Calculated phonon-limited electron mobility at 300 K and basal-plane phonon-limited hole mobility at 300 K of crystals that contain aluminium

This page collects calculated phonon-limited electron mobility at 300 K and basal-plane phonon-limited hole mobility at 300 K for 8 crystals that contain aluminium. The calculations were carried out in VASP 6.6.1 at the r2SCAN level. Mobilities combine HSE06 bands (VASP) with GGA electron–phonon couplings (Quantum ESPRESSO). Mean atomic masses are taken from the formulas and are not results of the calculations.

| crystal | structure | mean atomic mass (u) | electron mobility at 300 K (cm²/(V s)) | basal-plane phonon-limited hole mobility at 300 K (cm²/(V s)) |
|---|---|---|---|---|
| AlAgS2 | P-4m2 | 50 | 347.9 | 11.25 |
| AlAgSe2 | P-4m2 | 73 | 618.2 | 39.47 |
| AlB2N3 | P3m1 | 15 | 349.2 | 56.47 |
| Al2CS | I-42d | 25 | 478.2 | 57.39 |
| ZnAlAsSe | R3m | 62 | 1044.8 | 174.72 |
| Al2BP3 | P3m1 | 26 | 440.6 | 253.09 |
| AlAgTe2 | P-4m2 | 98 | 1067.3 | 257.00 |
| Al2InAs3 | I-4m2 | 66 | 3273.0 | 318.87 |

The highest basal-plane phonon-limited hole mobility at 300 K in the table is found for Al2InAs3 (318.87 cm²/(V s)), the lowest for AlAgS2 (11.25 cm²/(V s)). Crystals with a higher phonon-limited electron mobility at 300 K tend to have a higher basal-plane phonon-limited hole mobility at 300 K as well. An exception is found for AlAgSe2 and Al2BP3: the phonon-limited electron mobility at 300 K of AlAgSe2 is higher (618.2 cm²/(V s) against 440.6 cm²/(V s)), yet its basal-plane phonon-limited hole mobility at 300 K is lower (39.47 cm²/(V s) against 253.09 cm²/(V s)). A steady rise in basal-plane phonon-limited hole mobility at 300 K is seen down the group: AlAgS2 11.25 cm²/(V s), AlAgSe2 39.47 cm²/(V s), AlAgTe2 257.00 cm²/(V s).